For 8 films that contain carbon, we calculated the surface energy and mean nearest-neighbour distance with PBEsol, using GPAW. The results are collected in the table that follows.

```
crystal         crystal structure   film  surface energy (J/m²)  mean nearest-neighbour distance (Å)
SnGeSiC(11-20)               P3m1  3.7 Å                   0.85                                1.996
Si5Ge4C(100)                 Imm2  7.5 Å                   1.12                                2.186
Si5C3(010)                     Cm  6.4 Å                   1.26                                1.794
Hf2TaC3(001)               I4/mmm  6.8 Å                   1.94                                2.219
GeSiC2(11-20)                 R3m  4.7 Å                   1.96                                1.669
ZrHf2C3(010)                 Immm  4.6 Å                   2.03                                2.201
Nb2CN(10-10)                 R-3m  4.5 Å                   3.06                                2.023
TiMoC2(11-20)                R-3m  6.1 Å                   3.26                                2.050
```

Of all the crystals in the table, Hf2TaC3(001) has the largest mean nearest-neighbour distance, at 2.219 Å, and GeSiC2(11-20) has the smallest, at 1.669 Å. The mean nearest-neighbour distance does not appear to follow the surface energy in any clear way for this set of crystals. Compare Hf2TaC3(001) and GeSiC2(11-20). Their surface energy hardly differs, at 1.94 J/m² and 1.96 J/m², while their mean nearest-neighbour distance is clearly apart, at 2.219 Å and 1.669 Å.